Below are calculated values of the formation energy and Fermi velocity for 7 crystals of the CsCl type, obtained with rev-vdW-DF2 in VASP 6.6.1.

| crystal | formation energy (eV/atom) | mean Fermi velocity (×10⁵ m/s) |
|---|---|---|
| InRh | -0.3828 | 3.789 |
| NbRu | -0.1670 | 3.341 |
| FePt | -0.0209 | 3.048 |
| InCd | 0.0529 | 13.573 |
| FePd | 0.1033 | 2.739 |
| FeNi | 0.1041 | 2.378 |
| CuW | 0.6187 | 4.046 |

The highest formation energy in the table belongs to CuW, at 0.6187 eV/atom, while InRh has the lowest, at -0.3828 eV/atom. No consistent trend links the formation energy to the Fermi velocity in these data.